## Calculated band gap, ionisation energy and electron affinity of films that contain arsenic

What follows is a table of 10 films that contain arsenic. The band gap, ionisation energy and electron affinity given for each were calculated in GPAW with LDA. Before these calculations were made, the structures were relaxed with PBE, a different method.

| crystal | crystal structure | film | band gap (eV) | ionisation energy (eV) | electron affinity (eV) |
|---|---|---|---|---|---|
| GaAs(110) | – | 10 Å, As at the surface | 0.791 | 5.17 | 4.38 |
| Ga5As3P2(110) | – | 10 Å, P at the surface | 0.791 | 5.31 | 4.52 |
| BeGeAsP(11-20) | R3m | 7.6 Å | 0.297 | 5.32 | 5.03 |
| InAs(110) | zinc blende | 4.4 Å | 1.383 | 5.32 | 3.94 |
| GaIn2AsP2(100) | Imm2 | 6.2 Å | 0.599 | 5.35 | 4.75 |
| In2SbAs(11-20) | P3m1 | 4.5 Å | 1.489 | 5.35 | 3.86 |
| AlGa2As3(010) | Imm2 | 6.1 Å | 0.315 | 5.45 | 5.14 |
| Ga3As2N(100) | Imm2 | 3.8 Å | 1.896 | 5.54 | 3.64 |
| GaInAsP(11-20) | P3m1 | 6.2 Å | 0.996 | 5.61 | 4.61 |
| Al2Ga3As3P2(100) | Imm2 | 4.0 Å | 1.879 | 5.62 | 3.75 |

The band gap tends to run against the electron affinity. Crystals whose electron affinity is larger mostly show a smaller band gap, though not in every case. GaInAsP(11-20) is an exception: its electron affinity is larger than that of GaAs(110) (4.61 eV against 4.38 eV), yet its band gap is larger, 0.996 eV against 0.791 eV. Of all the crystals in the table, AlGa2As3(010) has the largest electron affinity, 5.14 eV, and Ga3As2N(100) the smallest, 3.64 eV.